We calculate the Fermi velocity and density of states near the Fermi level of 11 crystals that contain selenium with PBEsol, running SIESTA 5.4.2, and collect the results in this table. A prior relaxation with PBE provides the crystal structures for these calculations. The mean atomic mass column needs only the formula of each crystal, not a calculation.

\begin{tabular}{lrrrr}
\hline
crystal & structure & mean Fermi velocity (×10⁵ m/s) & mean atomic mass (u) & DOS within 0.2 eV of the Fermi level (states/eV per atom) \\
\hline
AlAuSeS & R3m & 4.379 & 83.75 & 0.2 \\
Hg2SeS & R-3m & 4.835 & 128.05 & 0.5 \\
Ni2SeS & P-6m2 & 3.422 & 57.10 & 0.7 \\
V2SeS & P-6m2 & 1.995 & 53.23 & 0.7 \\
Nb2SeS & P-6m2 & 4.554 & 74.21 & 0.7 \\
Ti2SeS & P-6m2 & 2.444 & 51.69 & 0.6 \\
CrSe & NiAs type & 3.380 & 65.48 & 0.5 \\
Zn2SeS & R-3m & 3.769 & 60.45 & 0.2 \\
FeCuSeO & P3m1 & 2.251 & 53.59 & 0.6 \\
Cd2TeSe & R-3m & 4.485 & 107.85 & 0.3 \\
InAuSeS & R3m & 5.289 & 105.71 & 0.5 \\
\hline
\end{tabular}

The table's highest Fermi velocity belongs to InAuSeS (5.289 ×10⁵ m/s), its lowest to V2SeS (1.995 ×10⁵ m/s). Crystals with a higher Fermi velocity mostly have a higher mean atomic mass as well. Compare Ni2SeS with CrSe: Ni2SeS has a higher Fermi velocity (3.422 ×10⁵ m/s against 3.380 ×10⁵ m/s), and still its mean atomic mass is lower (57.10 u against 65.48 u).